## Computed shear modulus, Poisson's ratio and mean nearest-neighbour distance in crystals that contain iodine

Below are 15 crystals that contain iodine. Their shear modulus, Poisson's ratio and mean nearest-neighbour distance come from PET-MAD-S 1.6 calculations run in UPET. The mean atomic mass is read off the formula, so it does not depend on the calculations.

| crystal | structure | shear modulus (GPa) | Poisson's ratio | mean nearest-neighbour distance (Å) | mean atomic mass (u) |
|---|---|---|---|---|---|
| Cs2SnI6 | Fm-3m | 4.5 | 0.3058 | 3.1660 | 127.33 |
| InPbI3 | Cmcm | 5.1 | 0.3667 | 3.2645 | 140.54 |
| Hg2AsI | R-3m | 5.6 | 0.4367 | 2.9247 | 150.75 |
| RbBaI3 | Pnma | 6.1 | 0.2920 | 3.5049 | 120.70 |
| Cs3RbLi2In2I12 | R3m | 6.4 | 0.2911 | 3.1576 | 112.53 |
| CsPbI3 | P4/mbm | 6.6 | 0.3190 | 3.3527 | 144.16 |
| CsPbI3 | Pnma | 6.7 | 0.2828 | 3.3368 | 144.16 |
| InI | CsCl type | 8.1 | 0.3132 | 3.6597 | 120.86 |
| Cs2GePbI6 | P4/m | 8.4 | 0.2879 | 3.2244 | 130.71 |
| KGeI3 | cubic perovskite | 11.0 | 0.2536 | 3.1912 | 98.49 |
| Rb12IBr10Cl | C2/m | 11.4 | 0.2148 | 3.5416 | 82.79 |
| Li3AuI4 | I4/mmm | 12.2 | 0.2977 | 2.9335 | 90.67 |
| LiI | rock salt | 15.1 | 0.2113 | 2.9942 | 66.92 |
| Ba2HI2F | P2_1/m | 15.6 | 0.2598 | 2.9854 | 91.41 |
| ZnAl2P2I2 | P1 | 17.1 | 0.2247 | 2.3999 | 62.16 |

In most cases a crystal whose mean atomic mass is higher than another's also has a Poisson's ratio that is higher. One case against the tendency: CsPbI3 (Pnma) has a mean atomic mass of 144.16 u and InI one of 120.86 u, but the Poisson's ratio of CsPbI3 (Pnma) (0.2828) is lower than that of InI (0.3132).